Crystals that contain arsenic: density, formation energy and volume per atom

This section reports density, formation energy and volume per atom of 8 crystals that contain arsenic, computed with SevenNet-0 in SevenNet 0.13.0. The column of mean atomic mass is included for reference and is determined by composition alone.

\begin{tabular}{lrrrr}
\hline
crystal & mean atomic mass (u) & density (g/cm³) & formation energy (eV/atom) & volume per atom (Å³) \\
\hline
CuAsC2O6 (R-3) & 25.8 & 4.1 & -1.0242 & 10.4 \\
CaGaAsO (P6\_3mc) & 50.2 & 4.2 & -1.5681 & 19.7 \\
TaAsO5 (P4/nmm) & 48.0 & 6.0 & -2.0409 & 13.3 \\
CaAuAs (P6\_3/mmc) & 104.0 & 7.5 & -0.8822 & 23.1 \\
AlGa2InAs4 (Cm) & 72.6 & 4.8 & -0.3462 & 25.2 \\
La2Pd4As3P (Amm2) & 95.9 & 8.2 & -0.9477 & 19.5 \\
In6Sb2AsP3 (Pm) & 91.7 & 5.1 & -0.1532 & 30.1 \\
NaAsF6 (R-3) & 26.5 & 3.0 & -2.3421 & 14.9 \\
\hline
\end{tabular}

The largest volume per atom in the table belongs to In6Sb2AsP3 (30.1 Å³), the smallest to CuAsC2O6 (10.4 Å³). The formation energy and the volume per atom broadly rise together: a higher formation energy usually comes with a larger volume per atom.

A counterexample is CuAsC2O6 against NaAsF6: its formation energy is higher (−1.0242 eV/atom against −2.3421 eV/atom), but its volume per atom of 10.4 Å³ is smaller than the 14.9 Å³ of NaAsF6. The 3 crystals that contain oxygen have a mean volume per atom of 14.5 Å³. For the others the mean is 22.6 Å³.

It is not shown here that all of these crystals are obtainable. Several may exist only on paper.